Mean nearest-neighbour distance and maximum atomic spin moment across films with (11-20) faces

Listed here are 9 films with (11-20) faces together with their mean nearest-neighbour distance and maximum atomic spin moment, each obtained from a PBEsol calculation in VASP.

| crystal | crystal structure | film | mean nearest-neighbour distance (Å) | max. spin moment of an atom (μB) |
|---|---|---|---|---|
| Ni(11-20) | hcp | 6.1 Å | 2.3614 | 0.7 |
| NiPt(11-20) | R-3m | 4.0 Å | 2.4821 | 0.9 |
| AlCoNi(11-20) | P3m1 | 3.9 Å | 2.3568 | 1.6 |
| CoAg(11-20) | – | 8 Å, Ag at the surface | 2.4341 | 1.8 |
| CaMn2Sb2(11-20) | P-3m1 | 6.3 Å | 2.6302 | 2.9 |
| CrAgTeSe(11-20) | R3m | 6.5 Å | 2.4401 | 3.3 |
| MnFeTe2(11-20) | P-3m1 | 6.1 Å | 2.5212 | 3.5 |
| Cr3Te2Se(11-20) | P-6m2 | 3.8 Å | 2.5896 | 3.8 |
| NaGdSeS(11-20) | R3m | 6.1 Å | 2.7254 | 6.8 |

- As a rule, though with exceptions, a crystal whose mean nearest-neighbour distance is larger also has a larger maximum atomic spin moment.
- Compare NiPt(11-20) with CoAg(11-20). The former has the larger mean nearest-neighbour distance, 2.4821 Å against 2.4341 Å, but its maximum atomic spin moment is smaller, 0.9 μB against 1.8 μB.
- A similar exception holds for CaMn2Sb2(11-20) compared with MnFeTe2(11-20): with 2.6302 Å against 2.5212 Å, CaMn2Sb2(11-20) has the larger mean nearest-neighbour distance, but its maximum atomic spin moment is smaller, at 2.9 μB as opposed to 3.5 μB for MnFeTe2(11-20).
- No crystal here exceeds NaGdSeS(11-20) in mean nearest-neighbour distance, and none falls below AlCoNi(11-20), whose value of 2.3568 Å compares with 2.7254 Å for NaGdSeS(11-20).